### Computed change in volume per atom and density of states near the Fermi level, bismuth-doped crystals

For 14 bismuth-doped crystals, the table shows change in volume per atom and density of states near the Fermi level. These are results of r2SCAN calculations run in VASP.

| crystal | crystal structure | defect | change in volume (%) | DOS within 0.4 eV of the Fermi level (states/eV per atom) |
|---|---|---|---|---|
| PdTe | NiAs type | Bi-doped, cell of 32 atoms | 0.239 | 0.48 |
| Sb | R-3m | Bi-doped, cell of 32 atoms | 0.641 | 0.18 |
| SiSnC2 | R3m | Bi-doped, cell of 28 atoms | 0.746 | 0.12 |
| Ag5Pb2O6 | P-31m | Bi-doped, cell of 26 atoms | 0.977 | 0.06 |
| ZrC | rock salt | Bi-doped, cell of 32 atoms | 1.784 | 0.22 |
| HfC | rock salt | Bi-doped, cell of 32 atoms | 1.983 | 0.20 |
| TaN | WC type | Bi-doped, cell of 36 atoms | 2.214 | 0.08 |
| LiOsO3 | R-3c | Bi-doped, cell of 40 atoms | 2.708 | 0.52 |
| Si3GeC2 | C222 | Bi-doped, cell of 24 atoms | 2.841 | 0.08 |
| W4Si5Ge3 | Amm2 | Bi-doped, cell of 36 atoms | 2.907 | 0.16 |
| PdIrGe | P4/nmm | Bi-doped, cell of 24 atoms | 2.916 | 0.63 |
| Ta3WN4 | P-6m2 | Bi-doped, cell of 32 atoms | 3.004 | 0.24 |
| Ag2F | CdI2 type | Bi-doped, cell of 27 atoms | 3.178 | 0.15 |
| HfTiCN | I-4m2 | Bi-doped, cell of 32 atoms | 3.725 | 0.26 |

There is no clear relation between the change in volume per atom and the density of states near the Fermi level in this table.